**Computed shear modulus and volume per atom of crystals of space group Pmn2_1 that contain oxygen**

The unnamed code was used to compute the shear modulus and volume per atom of 8 crystals of space group Pmn2_1 that contain oxygen with PBE. The table collects the results.

\begin{tabular}{lrr}
\hline
crystal & shear modulus (GPa) & volume per atom (Å³) \\
\hline
InHO2 & 59.69 & 10.421 \\
YHO2 & 55.23 & 11.777 \\
LuHO2 & 62.87 & 11.165 \\
MgZnO2 & 44.63 & 12.255 \\
GaHO2 & 84.61 & 8.240 \\
AlHO2 & 129.75 & 7.287 \\
PbSO4 & 16.88 & 15.814 \\
TiWO5 & 48.50 & 13.538 \\
\hline
\end{tabular}

PbSO4 has the largest volume per atom in the table, at 15.814 Å³. AlHO2 has the smallest, at 7.287 Å³. There is a clear trend. A higher shear modulus tends to come with a smaller volume per atom. A few crystals may break it. LuHO2 and InHO2 go against the trend. The shear modulus is 62.87 GPa for LuHO2 and 59.69 GPa for InHO2. But the volume per atom is 11.165 Å³ for LuHO2 and 10.421 Å³ for InHO2, so it is larger for LuHO2. Look at AlHO2 7.287 Å³, GaHO2 8.240 Å³, InHO2 10.421 Å³. Only one element changes, down a single group, and the volume per atom goes up every time.